Here we give the electron affinity, ionisation energy and band gap for 8 films that contain oxygen. These are calculated values, obtained with r2SCAN+D3(BJ)-ATM in the unnamed plane-wave code. All calculations start from structures previously relaxed with r2SCAN.

```
crystal,crystal structure,film,electron affinity (eV),ionisation energy (eV),band gap (eV)
ScIn2Cu3O6(010),C2/m,9.8 Å,3.491,4.4,0.9
LaYO3(10-10),R32,6.9 Å,1.340,4.6,3.2
AlInCu2O4(10-10),P-3m1,10.6 Å,4.191,4.9,0.7
MgZn4O5(110),I4/mmm,8.5 Å,3.383,5.1,1.7
LiNbO3(001),C2/c,9.8 Å,3.272,6.5,3.2
KNa2AsO4(100),I-42m,8.6 Å,2.676,6.5,3.9
TiO2(11-20),P6_222,6.7 Å,4.003,7.2,3.2
ZrHf3O8(100),Cmmm,6.8 Å,3.176,7.7,4.6
```

Sorting the table by electron affinity shows the band gap mostly decreasing as the electron affinity increases. The rule does not hold for every pair. Although TiO2(11-20) has the larger electron affinity (4.003 eV, compared with 3.383 eV for MgZn4O5(110)), its band gap of 3.2 eV is larger than the 1.7 eV of MgZn4O5(110). Of all the crystals in the table, AlInCu2O4(10-10) has the largest electron affinity (4.191 eV) and LaYO3(10-10) has the smallest electron affinity (1.340 eV).